**Calculated change in volume per atom and distance to the site's neighbours for point defects in crystals that contain copper**

I calculated the change in volume per atom and distance to the site's neighbours of 13 point defects in crystals that contain copper with r2SCAN, using the unnamed code, and the values are collected in the table below.

```
crystal	crystal structure	defect	change in volume (%)	mean distance to neighbours (Å)
ZnCu2GeTe4	I-42m	Al-doped, cell of 32 atoms	1.0	2.6461
Cu2BiSbS4	Pmn2_1	Mg-doped, cell of 32 atoms	-0.9	2.5026
Mg6CuSb	Amm2	8.33% In	0.0	3.1178
MgCu2SiSe4	Pmn2_1	Ge-doped, cell of 32 atoms	0.8	2.3901
Ba2CuO2F	R-3m	Mg-doped, cell of 42 atoms	0.8	1.8785
InCuSiSe4	I-4	Al-doped, cell of 35 atoms	0.2	2.3922
Al3Cu	P4/mmm	Sn-doped, cell of 32 atoms	2.1	2.9261
Cu2HgSnS4	I-42m	Sb-doped, cell of 32 atoms	0.8	2.5480
Al3Cu2PtIr2	Cmm2	Zn-doped, cell of 32 atoms	0.0	2.6755
Al3Cu2	P-3m1	In-doped, cell of 30 atoms	1.9	2.6002
SrCuO2	P4/mmm	Au-doped, cell of 32 atoms	1.8	2.0485
CuInS2	I-42d	25% Ti	5.4	2.4277
Ti3Ta3Cu2Ru4	P-3m1	8.33% Sc	0.5	2.9038
```

CuInS2 with 25% Ti comes out on top in change in volume per atom at 5.4 %, while Mg-doped Cu2BiSbS4 sits at the bottom with -0.9 %. I can't find any clear relation between distance to the site's neighbours and change in volume per atom in this table. Take Al-doped InCuSiSe4 and CuInS2 with 25% Ti: the distance to the site's neighbours hardly differs (2.3922 Å against 2.4277 Å), while the change in volume per atom goes from 0.2 % to 5.4 %.